The table lists the density and volume per atom of 8 crystals that contain zinc, calculated with PBEsol in VASP. Unlike the other columns, the mean atomic mass follows directly from the formula.

| crystal | structure | density (g/cm³) | volume per atom (Å³) | mean atomic mass (u) |
|---|---|---|---|---|
| ZnCd2O3 | P-3m1 | 7.9 | 11.9 | 56.37 |
| ZnCu2 | I4/mmm | 8.9 | 12.0 | 64.16 |
| ZnCdSnO4 | Imma | 6.7 | 12.8 | 51.50 |
| Zn3Cd | Imm2 | 7.9 | 16.1 | 77.14 |
| Rb2ZnF4 | I4/mmm | 4.5 | 16.6 | 44.62 |
| Zn2HgSeS2 | Imm2 | 5.9 | 22.2 | 79.07 |
| Zn2Cd2SeS3 | Cm | 4.9 | 22.6 | 66.34 |
| Zn2Cd4Se3S3 | P3m1 | 5.2 | 24.5 | 76.12 |

Crystals with a higher density mostly have a smaller volume per atom. Zn2Cd4Se3S3 breaks the pattern relative to Rb2ZnF4. Its density is higher (5.2 g/cm³ against 4.5 g/cm³), and still its volume per atom is larger (24.5 Å³ against 16.6 Å³). Zn2Cd4Se3S3 takes up more volume per atom than Rb2ZnF4, yet it is denser. The reason is the heavier atoms of Zn2Cd4Se3S3, with a mean atomic mass of 76.12 u compared with 44.62 u, and density is mass per volume. Crystals that contain sulfur (3 of them) reach a mean volume per atom of 23.1 Å³, against 13.9 Å³ for the rest.